The table below lists 13 crystals of four elements with their bulk modulus and longitudinal speed of sound, all of them calculated with PET-OMat-S in UPET.

| crystal | bulk modulus (GPa) | longitudinal speed of sound (km/s) |
|---|---|---|
| Al4CoNiRu2 (R-3m) | 185 | 6.850 |
| CoNiPd2Pt2 (P2_1/m) | 181 | 4.429 |
| TiTaAlRu (Pmmm) | 169 | 5.152 |
| TaInCoRu (P4mm) | 167 | 4.653 |
| HfWSi2Ge2 (C2) | 155 | 5.339 |
| Fe5NiGeSn (Amm2) | 118 | 4.731 |
| AlGaAsN (I2_12_12_1) | 101 | 6.247 |
| Ga2Cu2SeS3 (C2) | 71 | 5.008 |
| MnZnSeS (R3m) | 69 | 4.379 |
| Ce2GaSb4As (I4mm) | 61 | 3.434 |
| AlAgHg2S4 (I-42m) | 55 | 3.746 |
| Ga6Sb3As2P (P31m) | 51 | 4.269 |
| Al2GaInSb4 (P-4m2) | 43 | 3.988 |

Al4CoNiRu2 comes out with the highest bulk modulus in the table, 185 GPa, while Al2GaInSb4 has the lowest, 43 GPa. Looking across the table, a higher longitudinal speed of sound tends to come with a higher bulk modulus.

The tendency does not hold for every pair. AlGaAsN has the higher longitudinal speed of sound (6.247 km/s against 4.429 km/s for CoNiPd2Pt2), yet its bulk modulus of 101 GPa is lower than that of CoNiPd2Pt2, at 181 GPa. CoNiPd2Pt2 and MnZnSeS have nearly the same longitudinal speed of sound, 4.429 km/s and 4.379 km/s, yet their bulk moduli are clearly apart, at 181 GPa and 69 GPa.